## Computed density, band gap and volume per atom of crystals that contain zinc

The table below lists the density, band gap and volume per atom of 11 crystals that contain zinc. All values were calculated with r2SCAN in VASP.

```
crystal	density (g/cm³)	band gap (eV)	volume per atom (Å³)
Li2ZnSnS4 (I-42m)	3.2	2.291	21.126
Mg3Zn2CdO6 (P3m1)	4.6	1.419	12.519
Cu2ZnSnS4 (I-42m)	4.6	0.366	19.800
MgZn2O3 (I-4m2)	4.7	1.954	11.837
V2Zn3O8 (Cmce)	4.9	3.021	11.130
ZnCdSeS (Pmm2)	5.0	1.458	23.954
Mg2ZnCdSe4 (C2/m)	5.4	0.993	20.719
Zn3CdO4 (R3m)	6.0	0.502	12.892
YZn2 (P6_3/mmc)	6.5	0.000	18.792
ZnCdW4O10 (Amm2)	8.0	0.000	13.878
ZnRh (CsCl type)	10.4	0.000	13.372
```

Sorting the table by the band gap leaves the volume per atom without any clear pattern.

Whether all of these crystals can be prepared is not something these calculations can answer. Some are known only from calculations.